Calculated ionisation energy, surface energy and electron affinity of films that contain antimony

This table gives calculated values, not measured ones: the ionisation energy, surface energy and electron affinity of 18 films that contain antimony, obtained with PBEsol in VASP.

```
crystal             crystal structure    film  ionisation energy (eV)  surface energy (J/m²)  electron affinity (eV)
AgSbTe2(11-20)                   R-3m   4.3 Å                    4.28                  0.314                    3.63
BiSb3(11-20)                      R3m   8.8 Å                    4.31                  0.402                    4.23
NaSbTeSe(11-20)                   R3m   8.4 Å                    4.50                  0.328                    3.52
Ga3In2SbAs4(100)                I-4m2   8.4 Å                    4.51                  0.543                    3.98
GaIn4Sb3As2(11-20)                R3m   8.9 Å                    4.70                  0.445                    3.91
CoSbS(001)                      P2_13  11.5 Å                    4.72                  1.096                    4.60
Al2Ga4Sb3As3(010)                  Cm  12.5 Å                    4.74                  0.597                    4.18
RhSbS(001)                      P2_13   9.0 Å                    4.86                  1.146                    4.75
Tl2BiSbSe4(010)                  C2/m   4.2 Å                    4.86                  0.245                    3.32
AlInBSb3(010)                      Cm   4.2 Å                    4.91                  0.474                    3.81
Al5Sb2P3(100)                   I-4m2   8.1 Å                    4.92                  0.739                    4.37
AlInSbAs(11-20)                   R3m   3.9 Å                    4.93                  0.362                    3.99
InAlSb2(11-20)                    R3m   4.5 Å                    4.99                  0.443                    3.78
Ga2SbP(11-20)                    P3m1   6.1 Å                    5.03                  0.525                    4.73
Ga4SbAsP2(010)                     Cm   6.0 Å                    5.08                  0.722                    4.95
Sb4AsPS4(010)                      Cm   7.9 Å                    5.23                  0.543                    4.91
Sb2O3(001)                       Pccn   5.4 Å                    6.06                  0.691                    5.50
LaSbO4(001)                      Pbcn   7.7 Å                    6.33                  1.189                    4.13
```

Ranking the crystals by surface energy and by electron affinity gives broadly similar orders, with a higher surface energy usually meaning a larger electron affinity. LaSbO4(001) departs from this tendency: its surface energy is higher than that of Sb4AsPS4(010) (1.189 J/m² against 0.543 J/m²), yet its electron affinity is smaller (4.13 eV against 4.91 eV).

The highest surface energy belongs to LaSbO4(001) (1.189 J/m²), the lowest to Tl2BiSbSe4(010) (0.245 J/m²). Averaged over the 3 crystals that contain sulfur, the surface energy is 0.928 J/m², compared with 0.535 J/m² for the rest.